For 12 crystals that contain oxygen, the densities of states near the Fermi level were calculated with LAK using VASP. The results are given in the table below. Prior to these calculations, the structures were relaxed with PBEsol. Unlike the other columns, the mean atomic mass was derived from the chemical formula rather than from the calculations.

| crystal | structure | mean atomic mass (u) | DOS within 0.2 eV of the Fermi level (states/eV per atom) |
|---|---|---|---|
| FeCO3 | R-3c | 23 | 0.81 |
| TiRu2BiO6 | R3 | 55 | 0.72 |
| LiAuIr2O6 | R3 | 68 | 0.62 |
| Sr2IrO4 | I4/mmm | 62 | 0.50 |
| MnFeBi2O6 | R3 | 62 | 0.42 |
| NbSnO3 | cubic perovskite | 52 | 0.40 |
| HfNbPb2O6 | P4/mmm | 78 | 0.35 |
| Ca2HfNbO6 | P4/mmm | 45 | 0.24 |
| V2O5 | I4/mmm | 26 | 0.23 |
| La2CuO4 | I4/mmm | 58 | 0.14 |
| WGeO5 | Amm2 | 48 | 0.10 |
| Sr2NbPbO6 | P4/mmm | 57 | 0.08 |

The mean atomic mass and the density of states near the Fermi level did not show any consistent trend with respect to each other in this set. The density of states near the Fermi level was highest for FeCO3 (0.81 states/eV per atom) and lowest for Sr2NbPbO6 (0.08 states/eV per atom).